**Calculated density, formation energy and band gap of crystals of space group I4/mcm**

The following 7 crystals of space group I4/mcm are shown with density, formation energy and band gap. The calculations used vdW-DF-cx and were run in SIESTA.

| crystal | density (g/cm³) | formation energy (eV/atom) | band gap (eV) |
|---|---|---|---|
| GaInTe2 | 6.214 | -0.32 | 0.00 |
| LiGaTe2 | 5.278 | -0.56 | 0.00 |
| GaAgTe2 | 7.116 | -0.03 | 0.00 |
| LuScO3 | 6.785 | -3.20 | 0.79 |
| LuYO3 | 7.554 | -3.53 | 1.95 |
| LaLuO3 | 8.317 | -3.70 | 2.28 |
| CsPbF3 | 5.871 | -2.69 | 3.11 |

The band gap and the formation energy tend to run opposite. A larger band gap usually comes with a lower formation energy. Not every pair fits. For CsPbF3 the band gap is 3.11 eV, for LuYO3 it is 1.95 eV, so CsPbF3 has the larger band gap. Its formation energy, -2.69 eV/atom, is still higher than that of LuYO3, -3.53 eV/atom. The table can be split by whether the crystals contain tellurium. The 3 that do have a mean band gap of 0.00 eV. The others have a mean of 2.03 eV.